Crystals of two elements: calculated estimated Vickers hardness, Poisson's ratio and longitudinal speed of sound

This table records the calculated estimated Vickers hardness, Poisson's ratio and longitudinal speed of sound for 7 crystals of two elements. All calculations were done with PBEsol in the unnamed code.

\begin{tabular}{lrrr}
\hline
crystal & estimated Vickers hardness (GPa) & Poisson's ratio & longitudinal speed of sound (km/s) \\
\hline
SiC (zinc blende) & 28.2 & 0.17 & 12.09 \\
GeC (P6\_3mc) & 23.0 & 0.18 & 8.11 \\
Si3Ge11 (R3m) & 7.9 & 0.21 & 5.51 \\
Ge7Sn (Pmn2\_1) & 6.0 & 0.24 & 4.63 \\
GeSn (P2\_1) & 4.3 & 0.25 & 3.65 \\
Ge3Sn5 (P-43m) & 4.1 & 0.26 & 3.91 \\
AlAs (zinc blende) & 6.0 & 0.27 & 5.81 \\
\hline
\end{tabular}

The Poisson's ratio ranged from 0.17 for SiC to 0.27 for AlAs, so these two crystals had the lowest and the highest Poisson's ratio in the set. Across the table, the Poisson's ratio was generally lower for crystals whose estimated Vickers hardness was higher.

Against this tendency, AlAs had a higher estimated Vickers hardness than GeSn (6.0 GPa against 4.3 GPa) but a Poisson's ratio that was higher (0.27 against 0.25). Splitting the table gave a mean Poisson's ratio of 0.25 for the 3 crystals that contain tin and of 0.21 for the rest.